# Computed maximum atomic spin moment and density of states near the Fermi level for crystals of space group R-3

We calculated the maximum atomic spin moment and density of states near the Fermi level of 7 crystals of space group R-3. The calculations used PBEsol and were run in VASP. The crystal structures were relaxed beforehand with another method, PBE.

| crystal | max. spin moment of an atom (μB) | DOS within 0.2 eV of the Fermi level (states/eV per atom) |
|---|---|---|
| NbCu2BiO6 | 0.516 | 0.67 |
| Cr2Te3 | 3.149 | 0.31 |
| CuSnO3 | 0.557 | 0.87 |
| LaTiO3 | 0.730 | 0.50 |
| TiFeO3 | 3.567 | 0.44 |
| VMnB2O6 | 4.202 | 0.46 |
| Na2NiO6 | 0.534 | 0.47 |

The maximum atomic spin moment is largest for VMnB2O6 (4.202 μB) and smallest for NbCu2BiO6 (0.516 μB). In general, a larger maximum atomic spin moment goes with a lower density of states near the Fermi level. Compare VMnB2O6 with Cr2Te3. The maximum atomic spin moment is 4.202 μB for VMnB2O6 and 3.149 μB for Cr2Te3. The density of states near the Fermi level is 0.46 states/eV per atom for VMnB2O6 and 0.31 states/eV per atom for Cr2Te3, so it is higher for the crystal with the larger maximum atomic spin moment.